## Change in volume per atom, density of states near the Fermi level and distance to the site's neighbours in point defects in crystals that contain nickel, calculated values

Below are 9 point defects in crystals that contain nickel. For each, the table gives change in volume per atom, density of states near the Fermi level and distance to the site's neighbours as calculated with HISS in the unnamed code.

```
crystal   crystal structure                      defect  change in volume (%)  DOS within 0.4 eV of the Fermi level (states/eV per atom)  mean distance to neighbours (Å)
NiSi2              fluorite  Mn-doped, cell of 24 atoms                   0.4                                                      0.145                           2.4011
Al3Ni2                P-3m1  Pb-doped, cell of 30 atoms                   2.3                                                      0.199                           2.7699
AlGa8Ni6                R-3  Zn-doped, cell of 30 atoms                   0.1                                                      0.203                           2.4375
CaAl2Ni3             P6/mmm  Ba-doped, cell of 36 atoms                   1.9                                                      0.272                           3.2459
HfNi2Si2             I4/mmm  As-doped, cell of 45 atoms                   0.4                                                      0.290                           2.2965
AlNi              CsCl type  Sc-doped, cell of 32 atoms                   4.1                                                      0.306                           2.6821
Ni2Ge              P6_3/mmc  Pd-doped, cell of 36 atoms                   1.5                                                      0.354                           2.5822
Ni4W                   I4/m  Pt-doped, cell of 30 atoms                   1.7                                                      0.457                           2.5710
V3Ni                  Pm-3n  Ti-doped, cell of 32 atoms                   1.2                                                      0.718                           2.7103
```

The distance to the site's neighbours of Ba-doped CaAl2Ni3 is 3.2459 Å, the largest here. The distance to the site's neighbours of As-doped HfNi2Si2 is 2.2965 Å, the smallest here. A larger distance to the site's neighbours mostly goes with a larger change in volume per atom in this table. Compare Ba-doped CaAl2Ni3 with Sc-doped AlNi. Ba-doped CaAl2Ni3 has the larger distance to the site's neighbours (3.2459 Å against 2.6821 Å), but its change in volume per atom is smaller (1.9 % against 4.1 %). Ti-doped V3Ni and Pt-doped Ni4W do not follow the trend either. The distance to the site's neighbours of Ti-doped V3Ni (2.7103 Å) is larger than that of Pt-doped Ni4W (2.5710 Å), but the change in volume per atom of Ti-doped V3Ni (1.2 %) is smaller than the change in volume per atom of Pt-doped Ni4W (1.7 %). Mean distance to the site's neighbours: 2.7839 Å for the 4 crystals that contain aluminium, 2.5122 Å for the rest.